## Table of ionisation energy, electron affinity and band gap for sheets that contain titanium

The table lists the ionisation energy, electron affinity and band gap of 7 sheets that contain titanium, calculated with r2SCAN+rVV10 in VASP. Before these calculations, all structures had been relaxed with r2SCAN+D3(BJ).

| crystal | form | ionisation energy (eV) | electron affinity (eV) | band gap (eV) |
|---|---|---|---|---|
| Hf2TiSe6 | 2 layers | 5.7 | 5.401 | 0.288 |
| HfTiSe2S2 | 3 layers | 5.9 | 5.575 | 0.304 |
| Zr2TiSe6 | 2 layers | 5.7 | 5.432 | 0.309 |
| ZrHf2TiS8 | 2 layers | 6.6 | 5.649 | 0.921 |
| TiCl3 | 2 layers | 5.6 | 5.117 | 0.498 |
| Zr2HfTiSe8 | single layer | 5.8 | 5.364 | 0.427 |
| TiGeTe6 | 2 layers | 4.9 | 4.418 | 0.501 |

The largest electron affinity in the table belongs to ZrHf2TiS8 (5.649 eV), the smallest to TiGeTe6 (4.418 eV). The electron affinity generally follows the ionisation energy: a higher ionisation energy mostly comes with a larger electron affinity. Compare Zr2HfTiSe8 and Zr2TiSe6: the ionisation energy is 5.8 eV for Zr2HfTiSe8 and 5.7 eV for Zr2TiSe6, yet the electron affinity of Zr2HfTiSe8, 5.364 eV, is smaller than that of Zr2TiSe6, 5.432 eV. Averaged over the 4 crystals that contain hafnium, the electron affinity is 5.497 eV, compared with 4.989 eV for the rest.